# Computed band gaps for crystals of space group R-3

For 8 crystals of space group R-3, we calculated the band gaps with LAK in VASP 6.6.1, and the results are collected in the table below. Prior to these calculations, all structures were relaxed with PBEsol. The mean atomic mass is not a calculated quantity but follows directly from the chemical formula.

| crystal | band gap (eV) | mean atomic mass (u) |
|---|---|---|
| CdSnO3 | 2.028 | 55.8 |
| TiSn3O8 | 2.601 | 44.3 |
| MnSnO3 | 1.019 | 44.3 |
| TaAl10Co | 0.000 | 42.5 |
| Li2TaSbO6 | 3.909 | 41.3 |
| SrSnB2O6 | 4.771 | 32.4 |
| CaSnB2O6 | 4.886 | 27.6 |
| MgSnB2O6 | 4.877 | 26.1 |

- The band gap ranges from 0.000 eV for TaAl10Co to 4.886 eV for CaSnB2O6.
- Crystals with a larger band gap tend to have a lower mean atomic mass.
- For CdSnO3 and TaAl10Co, the trend does not hold: the band gap is 2.028 eV for CdSnO3 and 0.000 eV for TaAl10Co, whereas the mean atomic mass is 55.8 u and 42.5 u, respectively, so the mean atomic mass of CdSnO3 is higher.